## Computed values of effective electron mass, minimum direct gap and volume per atom: crystals of three elements

For each of 8 crystals of three elements, the table gives effective electron mass, minimum direct gap and volume per atom. The values come from calculations with PBEsol, carried out in GPAW.

```
crystal          structure  electron mass (mₑ)  minimum direct gap (eV)  volume per atom (Å³)
ScAlN2                 R3m               1.711                     3.10                 12.36
LiNbS3                 R-3               0.835                     1.07                 18.99
NaMgF3    cubic perovskite               0.549                     6.43                 11.94
Li2SnCl6             Fm-3m               0.388                     2.16                 24.95
SiSnC2              P6_3mc               0.352                     2.37                 13.04
MgZnS2                P3m1               0.198                     2.38                 20.86
Ge5Te3S2                Cm               0.170                     0.41                 23.30
MgZn5Te6                R3               0.104                     1.31                 28.70
```

Where the effective electron mass is larger, the volume per atom is mostly smaller. The tendency does not hold in every case. Compare Li2SnCl6 and MgZnS2: the former has the larger effective electron mass (0.388 mₑ against 0.198 mₑ), but its volume per atom is larger (24.95 Å³ against 20.86 Å³).